## Band gaps of crystals of space group Pm that contain nitrogen

Calculations with r2SCAN, run in VASP, supply the band gaps of the 11 crystals of space group Pm that contain nitrogen in the table. The crystal structures rest on a relaxation with PBE, carried out before the present calculations. The mean atomic mass does not come from the calculations but follows directly from the formula.

| crystal | mean atomic mass (u) | band gap (eV) |
|---|---|---|
| AlBPN | 21 | 0.000 |
| GaAlN2 | 31 | 2.973 |
| Y3Sc4AlN8 | 37 | 0.662 |
| Y3Sc4GaN8 | 39 | 0.773 |
| Al3InAsPN2 | 41 | 0.000 |
| Y3Sc4InN8 | 42 | 0.889 |
| Si2GeSn3N8 | 43 | 1.561 |
| V3In3N8 | 44 | 1.470 |
| Y2AlGaIn2N6 | 49 | 1.708 |
| Ti2WMoC2N2 | 53 | 0.000 |
| Hf2Si3PbN8 | 54 | 1.019 |

Knowing the band gap of a crystal here tells little about its mean atomic mass. Down one group of the periodic table, with only one element changing, the band gap rises at each step: Y3Sc4AlN8 0.662 eV, Y3Sc4GaN8 0.773 eV, Y3Sc4InN8 0.889 eV.